## Crystals that contain gallium and their band gaps

This table covers band gaps for 13 crystals that contain gallium. The numbers come from calculations. They were run in VASP 6.6.1 with LAK. The crystal structures were relaxed beforehand with PBE. One column is not computed: the mean atomic mass. It is taken from the formula. These calculations do not show whether every crystal here can be made. Some exist only on paper.

| crystal | structure | band gap (eV) | mean atomic mass (u) |
|---|---|---|---|
| Ga4BiAs3 | P-4m2 | 0.000 | 89.1 |
| GaInAs2 | C2 | 0.580 | 83.6 |
| Ga4Ge3 | C2/m | 0.000 | 71.0 |
| Ga4As3P | R3m | 1.334 | 66.8 |
| Al2GaSbAs2 | Cm | 1.399 | 65.9 |
| MgMn6AlGa2As3 | P-6m2 | 0.000 | 57.3 |
| Ga5As2PN2 | Cm | 0.000 | 55.7 |
| AlGaIn2N4 | Pm | 1.489 | 47.8 |
| Al3Ga3AsP5 | Pmm2 | 2.108 | 43.3 |
| GaN | zinc blende | 2.340 | 41.9 |
| Al3GaIn2N6 | P31m | 2.183 | 38.7 |
| AlGaSnO5 | P2/m | 2.941 | 36.9 |
| Al2GaBN4 | Pm | 4.451 | 23.8 |

Consider the crystals that contain arsenic. There are 7 of them. On average their band gap is 0.774 eV, against 2.234 eV for the others. There is an inverse trend here. Where the mean atomic mass is higher, the band gap is mostly smaller. An exception is Ga4As3P compared with Ga5As2PN2. Its mean atomic mass is higher: 66.8 u versus 55.7 u. Its band gap is larger: 1.334 eV versus 0.000 eV.